# How point defects in crystals that contain oxygen differ in change in volume per atom, distance to the site's neighbours and density of states near the Fermi level

Calculations with HSE06 in the unnamed code give the change in volume per atom, distance to the site's neighbours and density of states near the Fermi level of 11 point defects in crystals that contain oxygen, collected in the table below.

```json
[
  {"crystal": "NbO", "crystal structure": "Pm-3m", "defect": "16.7% W", "change in volume (%)": -1.272, "mean distance to neighbours (Å)": 2.057, "DOS within 0.4 eV of the Fermi level (states/eV per atom)": 0.3},
  {"crystal": "Ti2O3", "crystal structure": "R-3c", "defect": "4.17% F", "change in volume (%)": 0.544, "mean distance to neighbours (Å)": 2.169, "DOS within 0.4 eV of the Fermi level (states/eV per atom)": 0.2},
  {"crystal": "RuO2", "crystal structure": "rutile", "defect": "25% Zr", "change in volume (%)": 6.917, "mean distance to neighbours (Å)": 2.072, "DOS within 0.4 eV of the Fermi level (states/eV per atom)": 0.2},
  {"crystal": "Ba6NO3F2", "crystal structure": "C2/m", "defect": "La-doped, cell of 36 atoms", "change in volume (%)": -1.330, "mean distance to neighbours (Å)": 2.578, "DOS within 0.4 eV of the Fermi level (states/eV per atom)": 0.2},
  {"crystal": "Ti4O5", "crystal structure": "I4/m", "defect": "W-doped, cell of 36 atoms", "change in volume (%)": 0.702, "mean distance to neighbours (Å)": 2.123, "DOS within 0.4 eV of the Fermi level (states/eV per atom)": 0.2},
  {"crystal": "CoPtO2", "crystal structure": "R-3m", "defect": "Li-doped, cell of 28 atoms", "change in volume (%)": -0.926, "mean distance to neighbours (Å)": 1.942, "DOS within 0.4 eV of the Fermi level (states/eV per atom)": 0.2},
  {"crystal": "BaRuO3", "crystal structure": "R-3m", "defect": "S-doped, cell of 30 atoms", "change in volume (%)": 4.418, "mean distance to neighbours (Å)": 2.311, "DOS within 0.4 eV of the Fermi level (states/eV per atom)": 0.2},
  {"crystal": "Sr2RuO4", "crystal structure": "I4/mmm", "defect": "5% Cl", "change in volume (%)": 4.834, "mean distance to neighbours (Å)": 2.270, "DOS within 0.4 eV of the Fermi level (states/eV per atom)": 0.2},
  {"crystal": "Ba2NaTa3O9", "crystal structure": "P-3m1", "defect": "N-doped, cell of 30 atoms", "change in volume (%)": 0.301, "mean distance to neighbours (Å)": 1.941, "DOS within 0.4 eV of the Fermi level (states/eV per atom)": 0.2},
  {"crystal": "SrCuO2", "crystal structure": "P4/mmm", "defect": "12.5% Sb", "change in volume (%)": 2.901, "mean distance to neighbours (Å)": 2.035, "DOS within 0.4 eV of the Fermi level (states/eV per atom)": 0.1},
  {"crystal": "CdO", "crystal structure": "rock salt", "defect": "Bi-doped, cell of 32 atoms", "change in volume (%)": 2.687, "mean distance to neighbours (Å)": 2.378, "DOS within 0.4 eV of the Fermi level (states/eV per atom)": 0.0}
]
```

Knowing the distance to the site's neighbours of a crystal here says little about its density of states near the Fermi level.